**Mean nearest-neighbour distance and formation energy for a set of crystals of space group P2_1/m**

The values in the table below are the mean nearest-neighbour distance and formation energy of 7 crystals of space group P2_1/m, calculated with MACE-MPA-0 using MACE 0.3.16. I included the mean atomic mass, though it comes from the formula alone and not from the calculations.

```
crystal     mean nearest-neighbour distance (Å)  formation energy (eV/atom)  mean atomic mass (u)
Ir2SiGe                                  2.4566                       -0.52                 121.3
Ti2CoPtSi2                               2.4145                       -0.94                  67.7
CuAg2Sn                                  2.7706                        0.03                  99.5
InAu2Sb                                  2.8418                       -0.13                 157.6
Hf2N2O                                   2.0660                       -2.26                  80.2
FeCo                                     2.4410                       -0.01                  57.4
Hf2CoP                                   2.4724                       -0.94                 111.7
```

No crystal in the table has a mean nearest-neighbour distance above that of InAu2Sb, which is 2.8418 Å, or below that of Hf2N2O, which is 2.0660 Å. The mean nearest-neighbour distance and the mean atomic mass broadly go together here, so that a larger mean nearest-neighbour distance usually comes with a higher mean atomic mass. CuAg2Sn and Ir2SiGe go against the trend. With a mean nearest-neighbour distance of 2.7706 Å, CuAg2Sn lies above Ir2SiGe at 2.4566 Å, while its mean atomic mass is lower, at 99.5 u against 121.3 u.